# Calculated electron affinity, ionisation energy and band gap of films that contain oxygen

Listed: electron affinity, ionisation energy and band gap of 7 films that contain oxygen, computed with revPBE in GPAW 26.7.0. A separate PBE relaxation preceded these calculations.

```
crystal,crystal structure,film,electron affinity (eV),ionisation energy (eV),band gap (eV)
Bi2SeO2(101),I4/mmm,11.2 Å,3.11,4.473,1.364
HfO2(100),P4_2/nmc,5.4 Å,2.01,4.611,2.598
MgZnO2(11-20),P3m1,9.9 Å,3.46,5.590,2.130
HfTiO4(001),P2/c,7.7 Å,3.72,5.923,2.199
Y2Al2SeO5(11-20),–,"11 Å, Se at the surface",4.06,6.896,2.836
TiO2(100),Pbcn,9.2 Å,5.21,7.638,2.433
GeO2(100),Pbcn,8.8 Å,6.53,8.238,1.712
```

Where the ionisation energy is higher, the electron affinity is usually larger as well. Against this trend, the electron affinity of HfO2(100) (2.01 eV) is smaller than that of Bi2SeO2(101) (3.11 eV), even though the ionisation energy of HfO2(100) (4.611 eV) is higher than that of Bi2SeO2(101) (4.473 eV).